**Crystals of space group R3m that contain carbon: elastic constant C13, elastic constant C11 and density**

The table below lists the elastic constant C13, elastic constant C11 and density of 14 crystals of space group R3m that contain carbon, as calculated with SevenNet-l3i5 in SevenNet 0.13.0.

```
crystal	C13 (GPa)	C11 (GPa)	density (g/cm³)
TiWCN	260	447.9	10.518
Ti4VCN4	209	424.8	5.395
TaMoSiC	194	253.7	9.742
TiCrCN	180	174.2	5.540
TaVSiC	180	246.2	8.931
Hf2TiNb2C5	161	476.0	9.304
HfTiSiC	126	267.6	7.710
NbSiC2	124	308.8	4.855
Zn2Si2C3	117	253.3	4.695
TiSiC2	95	281.9	3.468
ZrSi7C8	81	348.2	3.551
SiSnC2	67	302.3	5.373
Al2TeC	24	140.2	4.337
GeSn2C	17	136.3	6.532
```

- Crystals with a higher elastic constant C13 mostly have a higher density as well.
- Zn2Si2C3 and GeSn2C run against this tendency. Although Zn2Si2C3 has the higher elastic constant C13 (117 GPa, compared with 17 GPa for GeSn2C), its density of 4.695 g/cm³ is lower than the 6.532 g/cm³ of GeSn2C.
- HfTiSiC and NbSiC2 have nearly the same elastic constant C13 (126 GPa and 124 GPa), but clearly different values of the density (7.710 g/cm³ and 4.855 g/cm³).
- TiWCN is found to have the highest density in the table (10.518 g/cm³), while TiSiC2 has the lowest (3.468 g/cm³).